## Crystals of space group R3m that contain sulfur compared by Fermi velocity, lattice parameter c and formation energy

We start from 8 crystals of space group R3m that contain sulfur. For each of them the table gives the Fermi velocity, lattice parameter c and formation energy, calculated at the r2SCAN level with the unnamed code.

```
crystal	mean Fermi velocity (×10⁵ m/s)	c (Å)	formation energy (eV/atom)
SnTeS	5.70	22.1238	-0.0029
VWCS	3.64	17.0414	-0.4090
NbVCS	3.09	16.9926	-0.8621
NbTeS	1.80	20.1253	-0.8635
TiAgS2	3.21	20.5006	-1.0177
HfAgS2	5.14	20.7214	-1.0987
ZrAgS2	4.78	20.4896	-1.1625
NaMoSO	4.69	19.6474	-1.2399
```

Compare the lattice parameter c with the Fermi velocity: where one is larger, the other is usually higher too. Compare NbTeS with VWCS. Although NbTeS has the larger lattice parameter c of the two (20.1253 Å against 17.0414 Å), its Fermi velocity of 1.80 ×10⁵ m/s is lower than the 3.64 ×10⁵ m/s of VWCS.

A second exception is TiAgS2 compared with NaMoSO: the lattice parameter c of TiAgS2 is larger (20.5006 Å against 19.6474 Å), yet its Fermi velocity is lower (3.21 ×10⁵ m/s against 4.69 ×10⁵ m/s). No crystal in the table exceeds SnTeS in Fermi velocity (5.70 ×10⁵ m/s), and none falls below NbTeS (1.80 ×10⁵ m/s).